### Crystals of three elements: elastic constant C44, elastic constant C12 and shear modulus

Each row of the table is one of 7 crystals of three elements. The columns hold elastic constant C44, elastic constant C12 and shear modulus. These were obtained from calculations with PBEsol+SOC in the unnamed plane-wave code.

| crystal | structure | C44 (GPa) | C12 (GPa) | shear modulus (GPa) |
|---|---|---|---|---|
| LaClO | P4/nmm | 33 | 51.7 | 38.13 |
| GaAuTe2 | I-42d | 27 | 46.8 | 20.32 |
| MgCuBi | half-Heusler | 33 | 44.8 | 29.48 |
| InAuTe2 | I-42d | 22 | 43.9 | 15.77 |
| LiMgBi | half-Heusler | 22 | 27.2 | 15.72 |
| KMgBi | P4/nmm | 10 | 7.7 | 12.69 |
| CsMgBi | P4/nmm | 7 | 6.2 | 10.23 |

The elastic constant C12 is highest for LaClO (51.7 GPa) and lowest for CsMgBi (6.2 GPa). The shear modulus and the elastic constant C12 mostly rise together. Where the shear modulus is higher, the elastic constant C12 is usually higher too. MgCuBi and GaAuTe2 are an example of an exception. Although the shear modulus of MgCuBi is higher, at 29.48 GPa against 20.32 GPa, its elastic constant C12 is lower, at 44.8 GPa against 46.8 GPa. The 4 crystals that contain magnesium have a mean elastic constant C12 of 21.5 GPa. The other crystals have a mean elastic constant C12 of 47.5 GPa.